For 12 crystals of four elements I calculated the formation energy, minimum optical phonon frequency and maximum zone-centre phonon frequency without LO shift with PET-OMat-S, using UPET. The results are in the table.

| crystal | formation energy (eV/atom) | min. optical phonon at Γ (cm⁻¹) | max. phonon at Γ, no LO shift (cm⁻¹) |
|---|---|---|---|
| HfCoNiRu (F-43m) | −0.130 | 146 | 166 |
| Cd3HgTe2Se2 (P3m1) | −0.448 | 21 | 174 |
| CaLaPd4Ge4 (C2/m) | −0.780 | 38 | 210 |
| Mg2SnSe2S (I4mm) | −0.918 | −85 | 256 |
| FeCo3Ni3Pd (P4mm) | 0.002 | 123 | 263 |
| CeFeCoGe2 (I-4m2) | −0.529 | 104 | 301 |
| Al6CoNi4Pt (P4/mmm) | −0.688 | 56 | 364 |
| Ba2CeWS6 (P4/mmm) | −1.367 | −111 | 397 |
| LaPrAl2Si2 (Imm2) | −0.660 | 103 | 417 |
| AlGa2AsP2 (I-4m2) | −0.453 | 82 | 422 |
| HfNb3Mo2C3 (P3m1) | −0.418 | 45 | 629 |
| Cu2B2SeS3 (C2) | −0.284 | 77 | 631 |

The lowest formation energy belonged to Ba2CeWS6 (−1.367 eV/atom) and the highest formation energy to FeCo3Ni3Pd (0.002 eV/atom). Crystals with a higher minimum optical phonon frequency mostly had a higher formation energy as well. LaPrAl2Si2 and HfNb3Mo2C3 did not fit this. The minimum optical phonon frequency of LaPrAl2Si2 was higher (103 cm⁻¹ against 45 cm⁻¹), but its formation energy was lower, −0.660 eV/atom against −0.418 eV/atom. We read each negative value in the phonon frequencies as an imaginary frequency. Its presence meant the structure was unstable in the form we had.